# Calculated Young's modulus and bulk modulus for crystals that contain zinc

Listed here are 12 crystals that contain zinc, each with its Young's modulus and bulk modulus as calculated in MACE at the MACE-MPA-0+D3(BJ) level.

| crystal | structure | Young's modulus (GPa) | bulk modulus (GPa) |
|---|---|---|---|
| ZnSn3O4 | Amm2 | 42.56 | 39.24 |
| ZnTeO4 | F-43m | 17.25 | 53.20 |
| ZnSiO3 | R3m | 98.62 | 75.94 |
| Zn3SeS2 | C222 | 89.13 | 77.03 |
| ZnBe3TeSe2S | Cm | 100.15 | 81.11 |
| MgZnCd2O4 | Cm | 71.80 | 103.04 |
| ZnSiO3 | Amm2 | 116.97 | 103.64 |
| Mg2Zn3HgO6 | C2 | 90.46 | 115.94 |
| Mg4ZnCdO6 | Cm | 102.30 | 120.59 |
| Zn3AlGa2Tl3O12 | Cm | 122.96 | 147.88 |
| Zn2Ga3InO8 | Cm | 147.87 | 162.97 |
| HfZnAl2N4 | Pm | 207.10 | 173.04 |

Of all the crystals in the table, HfZnAl2N4 has the highest bulk modulus at 173.04 GPa, while ZnSn3O4 has the lowest at 39.24 GPa. The Young's modulus and the bulk modulus broadly move together here, with a higher Young's modulus typically paired with a higher bulk modulus. One exception to this is ZnSiO3 (R3m), which has a higher Young's modulus than MgZnCd2O4 (98.62 GPa against 71.80 GPa), yet its bulk modulus of 75.94 GPa is lower than the 103.04 GPa of MgZnCd2O4.

These results say nothing about whether every crystal listed here can be synthesised, and some are known only from calculations.